We now look at 8 crystals with the zinc-blende structure. Their density and lattice parameter a, as given below, come from PBE calculations carried out in VASP. The mean atomic mass is not a calculated result. It follows directly from the chemical formula.

| crystal | mean atomic mass (u) | density (g/cm³) | a (Å) |
|---|---|---|---|
| AgSb | 115 | 6.206 | 6.2546 |
| NbMn | 74 | 6.110 | 5.4371 |
| CdS | 72 | 4.585 | 5.9359 |
| CsH | 67 | 2.598 | 6.9953 |
| SrO | 52 | 3.867 | 5.6251 |
| CuCl | 49 | 4.104 | 5.4317 |
| CaO | 28 | 2.569 | 5.2529 |
| MgO | 20 | 2.743 | 4.6035 |

There is a general tendency for the lattice parameter a to be larger in crystals whose mean atomic mass is higher. Not every pair follows this. Although NbMn has a higher mean atomic mass than CsH (74 u against 67 u), its lattice parameter a is smaller (5.4371 Å against 6.9953 Å). The lattice parameter a ranges from 4.6035 Å for MgO up to 6.9953 Å for CsH. For MgO 4.6035 Å, CaO 5.2529 Å, SrO 5.6251 Å, which differ only in one element from the same group, the lattice parameter a increases from each crystal to the next.